# Computed change in volume per atom and substitution energy for a set of arsenic-doped crystals

With SevenNet, the change in volume per atom and substitution energy were computed at the SevenNet-0 level for 9 arsenic-doped crystals, which are collected in the following table.

```
crystal    crystal structure                      defect  change in volume (%)  substitution energy (eV)
Si3Sn                  P-4m2  As-doped, cell of 32 atoms                 −1.21                     −0.51
GePb             zinc blende  As-doped, cell of 32 atoms                  0.48                     −0.46
Mo3Sb7                 Im-3m  As-doped, cell of 40 atoms                 −0.43                     −0.27
Si7Ge                     Cm  As-doped, cell of 32 atoms                 −0.18                     −0.21
Ti3Ta2Si3               Ama2  As-doped, cell of 32 atoms                  0.18                     −0.05
GaAgSe2                I-42d  As-doped, cell of 32 atoms                 −0.11                      0.86
Li5CuSO2              P4/mmm  As-doped, cell of 36 atoms                  1.71                      2.39
NiSi2               fluorite  As-doped, cell of 24 atoms                  5.00                      2.95
Ba2ZrHfO6             P4/mmm  As-doped, cell of 30 atoms                  5.40                      7.07
```

At the upper end of the range of change in volume per atom lies As-doped Ba2ZrHfO6 with 5.40 %. At the lower end lies As-doped Si3Sn with −1.21 %. A tendency is seen for the substitution energy to be higher where the change in volume per atom is larger. An exception to this tendency is As-doped GePb: its change in volume per atom is larger than that of As-doped Si7Ge (0.48 % against −0.18 %), yet its substitution energy is lower (−0.46 eV against −0.21 eV).

The defect energies are calculated for neutral defects, with atoms exchanged with the pure elements.